# Computed values for crystals of space group P2_1 that contain oxygen: density, band gap and lattice parameter a

Calculations with PBEsol in Quantum ESPRESSO 7.5 gave the density, band gap and lattice parameter a of 8 crystals of space group P2_1 that contain oxygen. The table below shows the results.

```
crystal    density (g/cm³)  band gap (eV)  a (Å)
SiO2                  2.18           5.60  4.986
Li2H2SeO5             2.58           4.18  5.628
TiSiO4                2.21           3.74  5.258
ScTaO4                7.45           3.16  4.993
ZrSiO4                5.08           2.39  5.000
WTeO6                 6.42           0.43  3.845
ZrNbO4                6.16           0.00  5.063
Cu4SeSO2              5.88           0.00  5.685
```

The table shows a tendency. The larger the band gap, the lower the density, in most cases. ScTaO4 and Cu4SeSO2 are an exception. ScTaO4 has the larger band gap (3.16 eV against 0.00 eV). Yet its density is higher, at 7.45 g/cm³ against 5.88 g/cm³. The 3 crystals that contain silicon have a mean band gap of 3.91 eV. The others have a mean of 1.55 eV.